# Table of outward shift of the neighbours and gap between filled and empty levels for point defects in crystals that contain zinc

For 7 point defects in crystals that contain zinc, the outward shift of the neighbours and gap between filled and empty levels were calculated with PBE using Quantum ESPRESSO. The results are given in the table.

| crystal | crystal structure | defect | mean outward shift of neighbours (Å) | gap between filled and empty levels (eV) |
|---|---|---|---|---|
| ZnSnO3 | R32 | O vacancy (site 2 of 2), cell of 39 atoms | 0.018 | 1.477 |
| Zn3Te2Se | Cmc2_1 | Zn vacancy (site 1 of 3), cell of 23 atoms | −0.177 | 0.000 |
| MgZnCdO3 | P-3m1 | Cd-on-Mg antisite, cell of 48 atoms | 0.116 | 0.459 |
| ZnCd4Te3S2 | R3m | S-on-Te antisite (next to 3 Cd and 1 Zn), cell of 30 atoms | −0.227 | 0.071 |
| MgZnCd2Te4 | I-4 | Mg-on-Zn antisite, cell of 32 atoms | 0.100 | 1.191 |
| MgZn3O4 | Pm | Zn vacancy (site 1 of 3), cell of 31 atoms | 0.235 | 0.000 |
| Zn2TeSe | P3m1 | Zn vacancy (next to 3 Se and 1 Te), cell of 35 atoms | −0.078 | 0.000 |

Sorting the crystals by gap between filled and empty levels does not produce any clear ordering in outward shift of the neighbours.